Maximum zone-centre phonon frequency without LO shift, Debye temperature and Young's modulus of crystals of space group Cm that contain sulfur

The table below lists the maximum zone-centre phonon frequency without LO shift, Debye temperature and Young's modulus of 11 crystals of space group Cm that contain sulfur, all calculated with Stillinger-Weber in LAMMPS 22 Jul 2025.

```
crystal      max. phonon at Γ, no LO shift (cm⁻¹)  elastic Debye temperature (K)  Young's modulus (GPa)
ZnCd5SeS5                                   420.4                         321.08                  97.14
Zn5SeS4                                     462.4                         314.28                  76.88
Cd2Hg2SeS3                                  363.6                         243.42                  77.95
Cd3HgTeS3                                   362.5                         249.95                  77.23
Zn3Hg5Se4S4                                 417.6                         220.50                  68.30
Cd2HgSeS2                                   364.9                         256.91                  81.42
Cd5HgSeS5                                   375.4                         290.87                  91.30
Zn4Hg4Se3S5                                 427.9                         232.78                  68.58
Zn2Hg3Se2S3                                 426.2                         208.65                  59.60
Cd6Te3SeS2                                  353.9                         231.09                  66.44
Zn5Cd5Te8S2                                 374.7                         217.82                  59.73
```

The highest Young's modulus in the table belongs to ZnCd5SeS5 (97.14 GPa), the lowest to Zn2Hg3Se2S3 (59.60 GPa). Crystals with a higher Young's modulus tend to have a higher Debye temperature as well, although the trend is not without exceptions. An exception is found in Cd2Hg2SeS3 and Zn5SeS4, where the crystal with the higher Young's modulus, Cd2Hg2SeS3 (77.95 GPa against 76.88 GPa), has the lower Debye temperature, 243.42 K against 314.28 K.